**Calculated mean nearest-neighbour distance, density and formation energy of crystals of space group R-3m**

This table lists the mean nearest-neighbour distance, density and formation energy of 8 crystals of space group R-3m, calculated with r2SCAN in VASP.

```
crystal     mean nearest-neighbour distance (Å)  density (g/cm³)  formation energy (eV/atom)
NaTaP2                                     2.62              5.8                     -0.6300
HfZnN2                                     2.21             10.2                     -1.1534
Cs2CdSe2O6                                 2.04              5.1                     -1.4316
NaHF2                                      1.42              2.3                     -2.4080
BaNa6As                                    3.19              2.1                     -0.1552
AlAg4                                      2.82              9.0                     -0.0137
Li3In2                                     2.83              4.4                     -0.3930
La4Si3O12                                  1.91              6.7                     -3.3901
```

At 10.2 g/cm³, the density of HfZnN2 is the highest density here. The lowest density is that of BaNa6As, at 2.1 g/cm³. The mean nearest-neighbour distance doesn't follow the density in any obvious pattern across this table. On average, the density is 3.4 g/cm³ for the 3 crystals that contain sodium and 7.1 g/cm³ for the rest.